This page collects the calculated effective electron mass and lattice parameter c of 10 crystals of space group Cmcm that contain fluorine, obtained with PBEsol in VASP 6.6.1.

| crystal | electron mass (mₑ) | c (Å) |
|---|---|---|
| Sn2IF3 | 0.377 | 9.0517 |
| NaMgF3 | 0.530 | 7.3436 |
| LiMgF3 | 0.614 | 7.2321 |
| MgHgHF3 | 0.644 | 7.2239 |
| AgBF4 | 0.619 | 7.1939 |
| NaPF4 | 1.454 | 7.1567 |
| NaBF4 | 0.629 | 6.8364 |
| MgCdHF3 | 1.019 | 6.6678 |
| K2TeOF4 | 1.388 | 6.6223 |
| MgZnHF3 | 0.920 | 6.3395 |

The largest effective electron mass belongs to NaPF4 at 1.454 mₑ, the smallest effective electron mass to Sn2IF3 at 0.377 mₑ. Lattice parameter c and effective electron mass mostly run opposite: a larger lattice parameter c usually comes with a smaller effective electron mass.

NaPF4 and MgZnHF3 are an exception. With 7.1567 Å against 6.3395 Å, NaPF4 has the larger lattice parameter c, yet its effective electron mass of 1.454 mₑ is larger than the 0.920 mₑ of MgZnHF3. MgHgHF3 (7.2239 Å) and NaPF4 (7.1567 Å) hardly differ in lattice parameter c, but their effective electron mass is 0.644 mₑ and 1.454 mₑ.